## Values of surface energy and mean nearest-neighbour distance for films with (11-20) faces

With PET-OMAD-S in UPET, the surface energy and mean nearest-neighbour distance were calculated for 14 films with (11-20) faces, and the table collects the results.

| crystal | crystal structure | film | surface energy (J/m²) | mean nearest-neighbour distance (Å) |
|---|---|---|---|---|
| In3Sb2As(11-20) | P3m1 | 6.8 Å | 0.441 | 2.727 |
| Ti2Sn(11-20) | P6_3/mmc | 9.4 Å | 1.478 | 2.751 |
| GaSbP6(11-20) | R3m | 18.2 Å | 0.383 | 2.299 |
| CdTe(11-20) | wurtzite | 6.9 Å | 0.242 | 2.762 |
| Zn2PI(11-20) | P3m1 | 8.1 Å | 0.311 | 2.365 |
| Mg2PBr(11-20) | R3m | 16.9 Å | 0.379 | 2.470 |
| S(11-20) | Pm-3m | 12.5 Å | 0.275 | 2.453 |
| HfTi2(11-20) | P-6m2 | 9.3 Å | 1.782 | 2.726 |
| AlGaBiAs(11-20) | R3m | 4.3 Å | 0.394 | 2.499 |
| ZrTe(11-20) | WC type | 11.4 Å | 1.126 | 2.859 |
| GeSnPbC(11-20) | R3m | 4.1 Å | 0.602 | 2.245 |
| Al3GaP2N2(11-20) | P3m1 | 3.5 Å | 0.526 | 1.987 |
| HfTaNb2C3(11-20) | R3m | 4.8 Å | 3.138 | 2.102 |
| HfMoN2(11-20) | P-6m2 | 7.4 Å | 1.700 | 2.106 |

The values of mean nearest-neighbour distance and surface energy in the table appear unrelated. The 3 crystals that contain hafnium have a mean surface energy of 2.207 J/m², the others one of 0.560 J/m². Although the mean nearest-neighbour distance of Ti2Sn(11-20) (2.751 Å) is close to that of CdTe(11-20) (2.762 Å), their surface energy differs clearly: 1.478 J/m² against 0.242 J/m².